**Volume per atom and shear modulus of crystals of four elements**

I ran LDA calculations in VASP 6.6.1 for 8 crystals of four elements. The table gives the resulting volume per atom and shear modulus for each of them.

```json
[
  {"crystal": "Cd4TeSe2S", "structure": "Pm", "volume per atom (Å³)": 27.793, "shear modulus (GPa)": 16.31},
  {"crystal": "In5SbAs2P2", "structure": "I-4m2", "volume per atom (Å³)": 27.538, "shear modulus (GPa)": 27.88},
  {"crystal": "Al5SbAs3P", "structure": "R3m", "volume per atom (Å³)": 23.168, "shear modulus (GPa)": 38.78},
  {"crystal": "Ga3SbAsP", "structure": "P3m1", "volume per atom (Å³)": 23.108, "shear modulus (GPa)": 40.99},
  {"crystal": "Hf2AgIrSn2", "structure": "R3m", "volume per atom (Å³)": 20.749, "shear modulus (GPa)": 63.20},
  {"crystal": "Mg2ZrSnO6", "structure": "P4/mmm", "volume per atom (Å³)": 12.829, "shear modulus (GPa)": 74.29},
  {"crystal": "ScAl4GaN6", "structure": "P3m1", "volume per atom (Å³)": 10.985, "shear modulus (GPa)": 89.84},
  {"crystal": "B3SbAsP", "structure": "P3m1", "volume per atom (Å³)": 14.100, "shear modulus (GPa)": 117.10}
]
```

Of all entries, Cd4TeSe2S has the largest volume per atom, at 27.793 Å³, and ScAl4GaN6 the smallest, at 10.985 Å³. In most cases, the crystals whose volume per atom is larger are those whose shear modulus is lower. Among the exceptions I count B3SbAsP and Mg2ZrSnO6. Here the crystal with the larger volume per atom, B3SbAsP (14.100 Å³ against 12.829 Å³), has the higher shear modulus (117.10 GPa against 74.29 GPa).

Because LDA usually underestimates volumes slightly, the densities it gives are usually slightly too high.